Calculated ionisation energy, electron affinity and minimum direct gap of films with (111) faces

Here we have calculated the ionisation energy, electron affinity and minimum direct gap for 13 films with (111) faces, using HSE06 as the method and VASP as the program, and collected the results in a table. The geometry of each crystal was taken from a previous relaxation, which used PBE as its method.

| crystal | crystal structure | film | ionisation energy (eV) | electron affinity (eV) | minimum direct gap (eV) |
|---|---|---|---|---|---|
| Rb2SnBr6(111) | Fm-3m | 12.7 Å | 7.264 | 4.72 | 2.546 |
| Ag2O(111) | Pn-3m | 8.3 Å | 5.834 | 4.35 | 1.482 |
| Sr3H4Br2(111) | – | 10 Å, Br at the surface | 7.316 | 4.32 | 4.434 |
| Sr3H4Cl2(111) | – | 10 Å, Cl at the surface | 7.077 | 4.00 | 4.506 |
| Cu2O(111) | Pn-3m | 7.5 Å | 5.770 | 3.87 | 1.929 |
| Ge(111) | diamond | 10.0 Å, H-capped | 4.874 | 3.86 | 1.019 |
| Si(111) | diamond | 6.3 Å, H-capped | 5.352 | 3.22 | 2.758 |
| Cs2TeCl6(111) | Fm-3m | 6.2 Å | 6.723 | 3.01 | 3.913 |
| Sr3Cl2F4(111) | – | 10 Å, Cl at the surface | 9.602 | 2.81 | 6.791 |
| SrH2(111) | – | 10 Å, H at the surface | 4.756 | 2.17 | 3.829 |
| PbF2(111) | fluorite | 10.4 Å | 7.732 | 2.13 | 5.694 |
| SrF2(111) | – | 10 Å, F at the surface | 9.245 | 1.14 | 8.197 |
| BaF2(111) | fluorite | 10.9 Å | 8.778 | 1.02 | 7.780 |

- Of all the crystals listed, Rb2SnBr6(111) has the largest electron affinity (4.72 eV) and BaF2(111) the smallest (1.02 eV).
- The minimum direct gap and the electron affinity generally move in opposite directions here: where the minimum direct gap is larger, the electron affinity is usually smaller.
- The comparison of Rb2SnBr6(111) with Ge(111) goes against the trend. Although Rb2SnBr6(111) has the larger minimum direct gap of the two, 2.546 eV rather than 1.019 eV, its electron affinity is larger: 4.72 eV against 3.86 eV.
- Among the crystals listed, 4 contain fluorine. Their electron affinity averages 1.77 eV, compared with 3.72 eV for the others.